## A table of computed distance to the site's neighbours and change in volume per atom for point defects in crystals that contain strontium

This table gives computed distance to the site's neighbours and change in volume per atom for 9 point defects in crystals that contain strontium. The calculations used PET-MAD-S 1.6 as implemented in UPET.

```
crystal,crystal structure,defect,mean distance to neighbours (Å),change in volume (%)
Ba2SrHf3O9,Cmmm,5.56% F,2.183,0.430
SrIrP,P2_13,25% As,2.409,2.298
Sr3AlAs3,Cmce,"Ga-doped, cell of 28 atoms",2.503,-0.024
SrAl2Si2,P-3m1,"Ge-doped, cell of 30 atoms",2.519,-0.060
SrTiO3,cubic perovskite,"Na-doped, cell of 40 atoms",2.787,-0.518
Sr2InPd2,C2/c,8.33% Ag,2.834,0.914
SrCd2AsP,P4mm,25% Ag,2.887,-2.379
Sr5Si2Se,P4/mmm,5% La,3.144,-0.822
SrGa2Te4,Cccm,25% La,3.408,-1.373
```

In most cases, the crystals with a larger distance to the site's neighbours have a smaller change in volume per atom. An exception appears for Sr2InPd2 with 8.33% Ag and Ga-doped Sr3AlAs3. Their distances to the site's neighbours are 2.834 Å and 2.503 Å, so the distance to the site's neighbours of Sr2InPd2 with 8.33% Ag is larger. Their changes in volume per atom are 0.914 % and -0.024 %, so the change in volume per atom of Sr2InPd2 with 8.33% Ag is larger. The change in volume per atom reaches its maximum of 2.298 % for SrIrP with 25% As. Its minimum, -2.379 %, belongs to SrCd2AsP with 25% Ag.